The table lists the lattice parameter c and bulk modulus of 6 crystals of space group I4_1/amd that contain oxygen, calculated with PET-MAD-S 1.6 in UPET.

```
crystal	c (Å)	bulk modulus (GPa)
HfO2	10.55	183.39
TiO2	9.50	182.18
SiO2	8.36	239.04
WPbO4	6.94	68.67
SrWO4	6.88	67.65
CaWO4	6.65	79.71
```

In general, the bulk modulus is higher where the lattice parameter c is larger, although the trend is not strict. The tendency does not hold for HfO2 compared with SiO2. Although the lattice parameter c of HfO2 is larger, 10.55 Å as opposed to 8.36 Å, its bulk modulus of 183.39 GPa is lower than the 239.04 GPa of SiO2. Of the crystals listed, 3 contain tungsten. Their mean bulk modulus is 72.01 GPa, while that of the others is 201.54 GPa.